**Table of density and elastic constant C33 for crystals that contain copper**

We look at 16 crystals that contain copper in this table. The density and elastic constant C33 were calculated with PET-OMat-S, using UPET 0.3.1.

\begin{tabular}{lrr}
\hline
crystal & density (g/cm³) & C33 (GPa) \\
\hline
NiCuIr (P3m1) & 13.71 & 331.4 \\
CoNiCuPt (P4mm) & 12.61 & 214.3 \\
CuAuSb (P4/nmm) & 11.07 & 150.7 \\
TiNiCuW (P4mm) & 10.71 & 246.4 \\
CuAgPdSn (R3m) & 9.81 & 167.1 \\
CoCu (P-3m1) & 8.98 & 292.1 \\
NiCu2Sn (P-6m2) & 7.86 & 144.8 \\
Li4CuAgBi2 (R3m) & 6.84 & 89.1 \\
Ti4Al3CoCu8 (P4/mmm) & 6.41 & 145.6 \\
CdCu2O3 (I-4m2) & 6.28 & 84.0 \\
Al2CoCu (I4/mmm) & 5.91 & 179.7 \\
CuO (wurtzite) & 5.73 & 237.8 \\
CuAsTe2 (P-4m2) & 5.66 & 26.8 \\
Al3CoCu (I4mm) & 5.07 & 125.0 \\
RbInCuN2 (P-4m2) & 4.78 & 65.5 \\
NaLi2CuS2 (P-6m2) & 2.90 & 51.3 \\
\hline
\end{tabular}

Crystals with a higher elastic constant C33 tend to have a higher density as well. The tendency does not always hold. For CuO the elastic constant C33 is 237.8 GPa, for NiCu2Sn it is 144.8 GPa. The density of CuO is 5.73 g/cm³, which is lower than the 7.86 g/cm³ of NiCu2Sn.